### Band gap and electron affinity for a set of films with (11-20) faces that contain chlorine

The table below lists band gap and electron affinity for 8 films with (11-20) faces that contain chlorine, all calculated at the HSE06 level with VASP 6.6.1. The crystal structures used here had been relaxed beforehand with PBEsol.

```
crystal	crystal structure	film	band gap (eV)	electron affinity (eV)
LiCuBrCl(11-20)	P3m1	7.8 Å	4.12	2.4
Tl2BrCl(11-20)	R-3m	9.1 Å	3.73	2.3
Cd2AsCl(11-20)	P3m1	8.9 Å	1.44	4.1
Cd2PCl(11-20)	P3m1	8.6 Å	1.70	4.0
CuCl(11-20)	wurtzite	7.4 Å	3.02	3.5
Mg2AsCl(11-20)	R3m	8.7 Å	1.62	4.1
LiAgCl2(11-20)	R3m	6.0 Å	4.36	3.1
Li2BrCl(11-20)	P3m1	8.0 Å	6.53	1.6
```

In general, the band gap is smaller where the electron affinity is larger, with some exceptions. Against this trend, LiAgCl2(11-20) has a larger electron affinity than Tl2BrCl(11-20) (3.1 eV and 2.3 eV), but its band gap of 4.36 eV is larger than the 3.73 eV of Tl2BrCl(11-20). On average, the electron affinity comes to 2.1 eV for the 3 crystals that contain bromine, against 3.8 eV for the rest.